HSE06@PBE calculations with GPAW were performed for 8 crystals that contain cadmium, and the resulting band gaps are given in the table. The crystal structures had been relaxed beforehand with LDA. The values of the mean atomic mass are derived from the composition alone and are not results of the calculations.

```
crystal        structure  band gap (eV)  mean atomic mass (u)
Mg5CdO6               Cm          3.505                  27.5
Na2CdSe2O6          R-3m          5.400                  37.5
Ga2Cd3SiO8            Cm          2.267                  45.2
Rb2CaCdCl6        P4/mmm          5.360                  53.6
ZnCd3S4            P-43m          2.374                  66.4
Al2CdSe4          spinel          2.529                  68.9
Zn8Cd2Te5Se4S         Pm          1.421                  86.7
CdPbSe2              R3m          1.425                 119.4
```

Crystals with a higher mean atomic mass tend to show a smaller band gap. One counterexample is found in Al2CdSe4, whose mean atomic mass is higher than that of Ga2Cd3SiO8 (68.9 u against 45.2 u) while its band gap is larger (2.529 eV against 2.267 eV). The band gaps range from 1.421 eV for Zn8Cd2Te5Se4S to 5.400 eV for Na2CdSe2O6.